**Sheets that contain indium compared by ionisation energy and band gap**

Using GPAW 26.7.0 and the HSE06@PBE method, we computed the ionisation energy and band gap for 11 sheets that contain indium, and the table gathers them in one place. The crystal structures used here had been relaxed beforehand with a different method, r2SCAN+D3(BJ).

| crystal | form | ionisation energy (eV) | band gap (eV) |
|---|---|---|---|
| InBr3 | 2 layers | 8.062 | 3.9 |
| InS | 2 layers | 6.587 | 2.2 |
| Ga3In3Se4S2 | single layer | 6.333 | 2.4 |
| Ga3InSe4 | 2 layers | 5.973 | 2.1 |
| GaIn2Se3 | 2 layers | 5.966 | 1.9 |
| In2Se3 | single layer | 5.911 | 2.0 |
| Ga2In4TeSe5 | 2 layers | 5.841 | 1.6 |
| InSe | 4 layers | 5.785 | 1.9 |
| GaIn3Te4 | single layer | 5.742 | 2.0 |
| InTe | 2 layers | 5.360 | 1.6 |
| Ga5InTe6 | 2 layers | 5.253 | 1.9 |

There is a general tendency in the table for a larger band gap to go along with a higher ionisation energy. The tendency does not hold everywhere. Compared with GaIn2Se3, GaIn3Te4 has a larger band gap (2.0 eV against 1.9 eV) but a lower ionisation energy (5.742 eV against 5.966 eV). The tendency does not hold for Ga5InTe6 and Ga2In4TeSe5 either. Here Ga5InTe6 is the crystal with the larger band gap, 1.9 eV as opposed to 1.6 eV, while its ionisation energy (5.253 eV) is lower than that of Ga2In4TeSe5 (5.841 eV).